Density of states near the Fermi level and Fermi velocity for crystals that contain tantalum

Calculations with r2SCAN+SOC in the unnamed code supplied the density of states near the Fermi level and Fermi velocity shown here for 8 crystals that contain tantalum. Geometries come from an earlier relaxation with r2SCAN. The mean atomic mass needs no calculation beyond the formula itself.

| crystal | structure | DOS within 0.2 eV of the Fermi level (states/eV per atom) | mean atomic mass (u) | mean Fermi velocity (×10⁵ m/s) |
|---|---|---|---|---|
| TaPt2Mo | Pmm2 | 0.4 | 166.77 | 5.24 |
| Ta2I | C2/m | 0.8 | 162.93 | 3.62 |
| Ta2Cl | C2/m | 0.7 | 132.45 | 3.85 |
| TiTaRu2 | P-6m2 | 0.9 | 107.74 | 3.58 |
| TaC | zinc blende | 0.3 | 96.48 | 7.49 |
| TiTaC | R3m | 0.7 | 80.28 | 3.70 |
| TaNbC2 | P-6m2 | 0.4 | 74.47 | 6.22 |
| TaNbC2 | R-3m | 0.3 | 74.47 | 7.64 |

Among all entries, TaNbC2 (R-3m) shows the highest Fermi velocity (7.64 ×10⁵ m/s) and TiTaRu2 the lowest (3.58 ×10⁵ m/s). In general, a higher Fermi velocity goes with a lower density of states near the Fermi level in this table. Of the entries, 4 contain carbon. Their mean Fermi velocity is 6.26 ×10⁵ m/s, against 4.07 ×10⁵ m/s for the remainder.